Selected nitrogen interstitials: calculated maximum shift of a host atom and defect formation energy

For each of 8 nitrogen interstitials, the table gives the maximum shift of a host atom and defect formation energy as calculated with PBEsol in VASP 6.6.1.

```json
[
  {"crystal": "RuO2", "crystal structure": "P4_2/mnm", "defect": "N interstitial, +1% biaxial strain in the (001) plane, cell of 25 atoms", "max. shift of a host atom (Å)": 0.987, "defect formation energy (eV)": 3.5},
  {"crystal": "Y3Sc2InN6", "crystal structure": "Pmm2", "defect": "N interstitial, cell of 25 atoms", "max. shift of a host atom (Å)": 0.620, "defect formation energy (eV)": 1.9},
  {"crystal": "TaNbP4", "crystal structure": "Cm", "defect": "N interstitial, cell of 37 atoms", "max. shift of a host atom (Å)": 0.194, "defect formation energy (eV)": 1.8},
  {"crystal": "CoSi2", "crystal structure": "fluorite", "defect": "N interstitial, cell of 25 atoms", "max. shift of a host atom (Å)": 0.338, "defect formation energy (eV)": 1.4},
  {"crystal": "AlNiCu", "crystal structure": "I4mm", "defect": "N interstitial, cell of 28 atoms", "max. shift of a host atom (Å)": 0.459, "defect formation energy (eV)": 0.9},
  {"crystal": "LiYAgP2", "crystal structure": "Pmmm", "defect": "N interstitial, cell of 31 atoms", "max. shift of a host atom (Å)": 0.521, "defect formation energy (eV)": 0.9},
  {"crystal": "TaAl", "crystal structure": "P4/mmm", "defect": "N interstitial, cell of 33 atoms", "max. shift of a host atom (Å)": 0.182, "defect formation energy (eV)": -0.5},
  {"crystal": "Hf", "crystal structure": "hcp", "defect": "N interstitial, cell of 37 atoms", "max. shift of a host atom (Å)": 0.024, "defect formation energy (eV)": -4.3}
]
```

Crystals with a larger maximum shift of a host atom tend to have a higher defect formation energy. An exception is the N interstitial in LiYAgP2: its maximum shift of a host atom is larger than that of the N interstitial in TaNbP4 (0.521 Å against 0.194 Å), yet its defect formation energy is lower (0.9 eV against 1.8 eV). No crystal in the table exceeds the N interstitial in RuO2 in defect formation energy (3.5 eV), and none falls below the N interstitial in Hf (−4.3 eV). Each defect is neutral, and its energy counts the exchanged atoms against the pure elements.